### Table of density and mean nearest-neighbour distance for crystals of space group Pm-3n

This section reports the density and mean nearest-neighbour distance of 8 crystals of space group Pm-3n. The values were calculated with Quantum ESPRESSO, using AM05.

| crystal | density (g/cm³) | mean nearest-neighbour distance (Å) |
|---|---|---|
| Ta3Sb | 15.357 | 2.70 |
| Ta3Au | 17.735 | 2.66 |
| V3Pb | 9.857 | 2.55 |
| AlMo3 | 8.808 | 2.53 |
| AlRu3 | 10.032 | 2.46 |
| V3Ge | 7.223 | 2.42 |
| V3Si | 5.994 | 2.39 |
| AlCu3 | 7.465 | 2.36 |

In general, the mean nearest-neighbour distance is larger where the density is higher. A counterexample is Ta3Au, whose density (17.735 g/cm³) is higher than that of Ta3Sb (15.357 g/cm³) but whose mean nearest-neighbour distance (2.66 Å) is smaller than the value for Ta3Sb (2.70 Å).